A survey of Young's modulus and lattice parameter b in crystals of space group F222 that contain germanium

The table below lists the calculated Young's modulus and lattice parameter b of 9 crystals of space group F222 that contain germanium, obtained with PET-OMAD-S in UPET.

| crystal | Young's modulus (GPa) | b (Å) |
|---|---|---|
| Sr10Si3Ge3 | 39.6 | 11.34 |
| ScNbGe4 | 186.6 | 8.69 |
| ZrTiSi2Ge2 | 206.5 | 8.56 |
| HfTiSi2Ge2 | 209.4 | 8.53 |
| TiVGe4 | 222.7 | 8.41 |
| TiNbGe4 | 228.6 | 8.57 |
| TiNbSi2Ge2 | 251.5 | 8.44 |
| TiVSi2Ge2 | 258.1 | 8.25 |
| TiTaSi2Ge2 | 259.6 | 8.44 |

Among these crystals, TiTaSi2Ge2 has the highest Young's modulus at 259.6 GPa, while Sr10Si3Ge3 has the lowest at 39.6 GPa. In this set the lattice parameter b and the Young's modulus pull in opposite directions: where the lattice parameter b is larger, the Young's modulus is mostly lower. TiNbGe4 does not fit this tendency: its lattice parameter b is larger than that of HfTiSi2Ge2 (8.57 Å against 8.53 Å), yet its Young's modulus is higher (228.6 GPa against 209.4 GPa). As with any such study, the calculations do not show which of these crystals can be made, and some of them have only ever existed on paper.